**Crystals that contain zirconium, density, formation energy and mean nearest-neighbour distance**

Here you find 10 crystals that contain zirconium, each with its density, formation energy and mean nearest-neighbour distance. These numbers come from r2SCAN calculations run in VASP 6.6.1.

```
crystal,structure,density (g/cm³),formation energy (eV/atom),mean nearest-neighbour distance (Å)
ZrTa3Si4,Pmmm,9.5,-0.28,2.62
Zr3Bi,P6_3/mmc,8.7,-0.23,3.13
ZrNbN2,P-3m1,7.7,-1.57,2.24
ZrTi3Co4Sb4,P-43m,7.7,-0.69,2.55
ZrHf2TiO8,Pmmm,7.2,-3.69,2.04
ZrHfTi2Si2Ge2,Pm,7.1,-0.78,2.57
Zr6Ga2Ni,P-62m,6.9,-0.46,2.78
ZrC,rock salt,6.6,-1.07,2.36
ZrNbO4,Pmmn,6.3,-3.18,2.05
ZrTi2VSi8,Pmm2,4.4,-0.49,2.50
```

The formation energy is highest for Zr3Bi (-0.23 eV/atom) and lowest for ZrHf2TiO8 (-3.69 eV/atom). On the whole, a higher formation energy tends to come with a larger mean nearest-neighbour distance. An exception: ZrTi2VSi8 has a formation energy of -0.49 eV/atom and ZrHfTi2Si2Ge2 one of -0.78 eV/atom, so the formation energy of ZrTi2VSi8 is higher. Even so, the mean nearest-neighbour distance of ZrTi2VSi8 (2.50 Å) is smaller than that of ZrHfTi2Si2Ge2 (2.57 Å).